This entry collects the band gap and electron affinity of 10 films that contain indium. All values come from r2SCAN calculations run in GPAW. All structures were first relaxed with PBE, and the properties were then calculated on those geometries.

\begin{tabular}{lrrrr}
\hline
crystal & crystal structure & film & band gap (eV) & electron affinity (eV) \\
\hline
CsInI2(10-10) & P-3m1 & 9.0 Å & 2.977 & 2.40 \\
GaInP2(11-20) & P3m1 & 8.1 Å & 1.963 & 3.71 \\
InP(110) & zinc blende & 8.4 Å & 1.532 & 3.94 \\
AlGa2In3As3P3(10-10) & P31m & 12.3 Å & 1.388 & 3.81 \\
In4SbAsP2(010) & Cm & 8.7 Å & 1.232 & 3.96 \\
InCuTe2(110) & I-42d & 4.5 Å & 1.124 & 3.83 \\
InBBiAs(11-20) & R3m & 4.1 Å & 0.965 & 3.97 \\
GaIn2As2P(11-20) & P3m1 & 6.3 Å & 0.817 & 4.50 \\
Al2Ga2InAs5(010) & Cm & 6.2 Å & 0.660 & 4.74 \\
In2Se3(0001) & R-3c & 12.6 Å & 0.570 & 5.96 \\
\hline
\end{tabular}

- No crystal here exceeds In2Se3(0001) in electron affinity, and none falls below CsInI2(10-10), whose value of 2.40 eV compares with 5.96 eV for In2Se3(0001).
- Sorting the table by electron affinity shows the band gap changing in the opposite direction in most cases, if not in all.
- Compare InP(110) with AlGa2In3As3P3(10-10). The former has the larger electron affinity, 3.94 eV against 3.81 eV, but its band gap is larger, 1.532 eV against 1.388 eV.